Calculated mean nearest-neighbour distance, formation energy and band gap of crystals that contain phosphorus

Using VASP 6.6.1, I obtained the mean nearest-neighbour distance, formation energy and band gap of 9 crystals that contain phosphorus at the r2SCAN+D3(BJ) level. These calculated values are listed in the table.

```
crystal   structure  mean nearest-neighbour distance (Å)  formation energy (eV/atom)  band gap (eV)
InB3P2N2     P2_1/m                                 1.72                     −0.0699            0.0
In5As2P3        R3m                                 2.57                     −0.3568            0.6
Ca2AuP      Heusler                                 3.06                     −1.0567            0.6
Sr2AuP      Heusler                                 3.23                     −1.0546            0.8
B7SbP8         Pmm2                                 1.88                      0.2486            0.0
Zn2PF         P-6m2                                 2.33                     −0.9968            0.0
GaB3PN3        Pmm2                                 1.55                     −0.4573            1.8
GdP       rock salt                                 2.85                     −1.8094            0.0
B2PN           P3m1                                 1.68                     −0.0245            0.0
```

Crystals with a higher formation energy tend to have a smaller mean nearest-neighbour distance, although the trend is not strict. This does not hold for B7SbP8 and GaB3PN3. Although B7SbP8 has the higher formation energy (0.2486 eV/atom against −0.4573 eV/atom), its mean nearest-neighbour distance (1.88 Å) is larger than that of GaB3PN3 (1.55 Å). Of the crystals in the table, Sr2AuP has the largest mean nearest-neighbour distance, 3.23 Å, and GaB3PN3 has the smallest, 1.55 Å.